### Results for films with (10-10) faces: work function and density of states near the Fermi level

For 14 films with (10-10) faces, the work function and density of states near the Fermi level were calculated with r2SCAN, using VASP. The values are collected below. These values rest on structures relaxed earlier with PBE.

| crystal | crystal structure | film | work function (eV) | DOS within 0.2 eV of the Fermi level (states/eV per atom) |
|---|---|---|---|---|
| AgPd5(10-10) | – | 14 Å, Ag at the surface | 4.71 | 1.76 |
| TaW2(10-10) | P-3m1 | 3.9 Å | 4.36 | 1.09 |
| TiAl(10-10) | P-3m1 | 7.7 Å | 3.98 | 0.96 |
| YAuSn(10-10) | P6_3mc | 4.1 Å | 4.41 | 0.88 |
| Co(10-10) | P6_3/mmc | 8.6 Å | 4.83 | 0.79 |
| AlNi(10-10) | R-3m | 3.9 Å | 4.51 | 0.65 |
| VN(10-10) | NiAs type | 9.5 Å | 4.23 | 0.61 |
| NiSb(10-10) | NiAs type | 13.7 Å | 4.68 | 0.59 |
| NiAuSn2(10-10) | P-3m1 | 10.9 Å | 4.48 | 0.57 |
| InCd3(10-10) | R-3m | 3.9 Å | 3.91 | 0.55 |
| TaN(10-10) | NiAs type | 7.6 Å | 4.41 | 0.46 |
| YMgTl(10-10) | P-62m | 19.6 Å | 3.50 | 0.44 |
| NaHg2(10-10) | P6/mmm | 17.9 Å | 3.81 | 0.37 |
| Pt2Ge(10-10) | P-62m | 11.8 Å | 5.11 | 0.30 |

The work functions do not follow the densities of states near the Fermi level in any clear way in these data. The work function is largest for Pt2Ge(10-10) (5.11 eV) and smallest for YMgTl(10-10) (3.50 eV).